## Shear modulus, bulk modulus and formation energy in crystals that contain iridium, calculated values

Each row gives one of 13 crystals that contain iridium, with the shear modulus, bulk modulus and formation energy calculated with PBEsol in VASP.

\begin{tabular}{lrrrr}
\hline
crystal & structure & shear modulus (GPa) & bulk modulus (GPa) & formation energy (eV/atom) \\
\hline
CuIr & P-3m1 & 108.4 & 253.49 & 0.110 \\
Co3Ir & Cu3Au type & 154.1 & 226.92 & 0.043 \\
CoIr3 & Cu3Au type & 212.7 & 361.66 & 0.043 \\
TaCu2Ir & P4/mmm & 57.8 & 225.99 & -0.040 \\
Al3Ir & P-6m2 & 35.1 & 121.51 & -0.294 \\
Ga4Co3Ir & Im-3m & 66.4 & 209.36 & -0.323 \\
Ga4CoIr3 & Im-3m & 56.3 & 228.42 & -0.366 \\
AlNiCuIr & Pmmm & 83.4 & 218.79 & -0.388 \\
Y3Ag2Ir & P-3m1 & 36.1 & 96.22 & -0.517 \\
Co3IrSi4 & R3 & 107.0 & 248.38 & -0.696 \\
PdPt2IrSi4 & Pm & 83.8 & 203.36 & -0.742 \\
Al3GaIr4 & Im-3m & 99.0 & 249.98 & -0.802 \\
TiAlIrRu & F-43m & 142.8 & 247.31 & -0.976 \\
\hline
\end{tabular}

The shear modulus and the bulk modulus mostly rise together across the table. Compared with Al3GaIr4, Co3Ir has the higher shear modulus (154.1 GPa against 99.0 GPa) and still the lower bulk modulus (226.92 GPa against 249.98 GPa). CoIr3 has the highest shear modulus in the table (212.7 GPa). The lowest belongs to Al3Ir (35.1 GPa).